# Films with (100) faces: surface energy and mean nearest-neighbour distance

The following table contains the surface energy and mean nearest-neighbour distance of 10 films with (100) faces. All values are calculated, using PET-OMAD-S in UPET.

```
crystal,crystal structure,film,surface energy (J/m²),mean nearest-neighbour distance (Å)
ScVB2(100),Pmn2_1,9.2 Å,2.735,2.00
Nb2AsP(100),Imm2,5.0 Å,2.570,2.48
Co3Pd2PtO6(100),C2/m,4.9 Å,1.873,1.88
CoNiSi4(100),C2/m,6.2 Å,1.501,2.27
AgIrSi2(100),Pmn2_1,3.6 Å,1.297,2.39
ScAuGe(100),P4/nmm,11.9 Å,0.899,2.69
AlGa4As5(100),Imm2,8.1 Å,0.665,2.44
Pb5SeS4(100),Immm,6.4 Å,0.658,2.87
Ga2InAs3(100),I-4m2,8.3 Å,0.580,2.48
Cd2SeS(100),Pmn2_1,8.3 Å,0.327,2.50
```

Crystals with a larger mean nearest-neighbour distance tend to have a lower surface energy. Comparing Nb2AsP(100) with AgIrSi2(100) gives a counterexample. The mean nearest-neighbour distance is larger for Nb2AsP(100) (2.48 Å against 2.39 Å), while the surface energy is higher (2.570 J/m² against 1.297 J/m²). Pb5SeS4(100) shows the largest mean nearest-neighbour distance, 2.87 Å, whereas Co3Pd2PtO6(100) shows the smallest, 1.88 Å.